## Table of densities for crystals that contain nitrogen

We calculate the densities of 11 crystals that contain nitrogen with PBE in VASP, and the table below gives the results. Unlike the other columns, the mean atomic mass follows directly from the formula.

| crystal | structure | mean atomic mass (u) | density (g/cm³) |
|---|---|---|---|
| ScAl4N | P-6m2 | 27.82 | 2.40 |
| ScAl7N8 | Fmm2 | 21.62 | 3.45 |
| AgPtC2N2 | P-1 | 59.16 | 6.79 |
| Sc2GaN3 | P6/mmm | 33.61 | 4.23 |
| Ga3N2 | R-3c | 47.44 | 4.79 |
| Zn2GeN3 | P-3m1 | 40.90 | 6.79 |
| TiWN | P-6m2 | 81.90 | 9.67 |
| Al2N | P-3m1 | 22.66 | 2.76 |
| LaAl3N2 | R-3m | 41.31 | 4.47 |
| Ta2AlN3 | P6/mmm | 71.82 | 9.75 |
| Ga3Bi2N3 | R-3m | 83.64 | 5.75 |

Crystals with a higher density mostly have a higher mean atomic mass as well. ScAl7N8 and ScAl4N go against this tendency: ScAl7N8 has the higher density (3.45 g/cm³ against 2.40 g/cm³), yet its mean atomic mass is lower, 21.62 u against 27.82 u. Density divides mean atomic mass by volume per atom, and ScAl4N loses on volume: 19.23 Å³ against 10.40 Å³ for ScAl7N8. That is why it is less dense despite its heavier atoms. We split the table into the 3 crystals that contain scandium and the others. The mean density is 3.36 g/cm³ for the first group and 6.35 g/cm³ for the second. Of all entries, Ta2AlN3 shows the highest density (9.75 g/cm³) and ScAl4N the lowest density (2.40 g/cm³).